**Results for crystals that contain chromium: elastic constant C44 and Young's modulus**

For this sheet I ran PET-OMat-S calculations in UPET on 9 crystals that contain chromium. The table gives the resulting elastic constant C44 and Young's modulus.

```
crystal	structure	C44 (GPa)	Young's modulus (GPa)
CrCdSe2	R3m	6	20
TiTa2CrN4	P3m1	47	135
CrAl2FeGe2	P-4m2	58	150
CrGaCo2	Heusler	128	215
ScCrFeCoO6	R3	107	234
Cr3Al4C6	R-3m	116	247
CrFePt2	P4/mmm	171	325
Ti2NbVCr2N6	P-3m1	151	326
CrMo5N6	P-3m1	263	494
```

I find the highest Young's modulus for CrMo5N6 (494 GPa) and the lowest for CrCdSe2 (20 GPa). Crystals with a higher elastic constant C44 mostly have a higher Young's modulus as well. One counterexample is CrGaCo2 compared with ScCrFeCoO6. Its elastic constant C44 is higher (128 GPa versus 107 GPa), while its Young's modulus is lower (215 GPa versus 234 GPa). Of the crystals in the table, 3 contain nitrogen. Their mean Young's modulus is 318 GPa, against 198 GPa for the remaining ones.